The density and mean nearest-neighbour distance shown here were calculated for 18 crystals that contain tin with MACE at the MACE-MPA-0+D3(BJ) level. Mean atomic masses are taken from the formulas, not from the calculations.

```
crystal    structure  density (g/cm³)  mean atomic mass (u)  mean nearest-neighbour distance (Å)
Mg2SiSnN4        I-4             4.24                 31.43                               1.8876
Na4SnO3           Cc             3.27                 32.33                               2.1745
MgSn2O5         Cmcm             5.39                 42.71                               2.0221
TiSnO3          P4mm             5.07                 42.91                               1.9676
Sr2TiSnO6     P4/mmm             5.70                 43.78                               2.1379
ZrSnO4        I4_1md             5.89                 45.66                               2.0920
ZnSn2O5         Cmcm             5.97                 47.85                               2.0213
SrSnO3          R-3c             6.27                 50.87                               2.1585
ZrSnO3          P4mm             5.75                 51.59                               2.1243
MgCd2SnO4       Pmm2             5.66                 53.98                               2.0745
HfSn3O8         Cmmm             7.40                 55.22                               2.0746
HfSnO4        P2_1/c             8.01                 60.20                               2.0760
SnS2           I-42d             3.86                 60.94                               2.4185
GeSnP2           R3m             4.19                 63.32                               2.3977
ZrSnPb2O6       Pmm2             8.29                 72.03                               2.1400
Sn3Se4S2        P3m1             5.52                 81.79                               2.6593
CaSn3Se4       Pm-3m             5.59                 89.01                               2.9792
Ge5Sn3            Pm             5.59                 89.91                               2.5552
```

No crystal in the table exceeds the mean nearest-neighbour distance of CaSn3Se4, 2.9792 Å, and none falls below that of Mg2SiSnN4, 1.8876 Å. In general, the mean nearest-neighbour distance increases with the mean atomic mass, though not in every case. MgCd2SnO4 and Na4SnO3 go against this. MgCd2SnO4 has the higher mean atomic mass (53.98 u against 32.33 u), yet its mean nearest-neighbour distance, 2.0745 Å, is smaller than that of Na4SnO3, 2.1745 Å. HfSn3O8 and Sr2TiSnO6 also run against the trend. The mean atomic mass of HfSn3O8 is higher (55.22 u against 43.78 u), but the mean nearest-neighbour distance of HfSn3O8, 2.0746 Å, is smaller than the 2.1379 Å found for Sr2TiSnO6.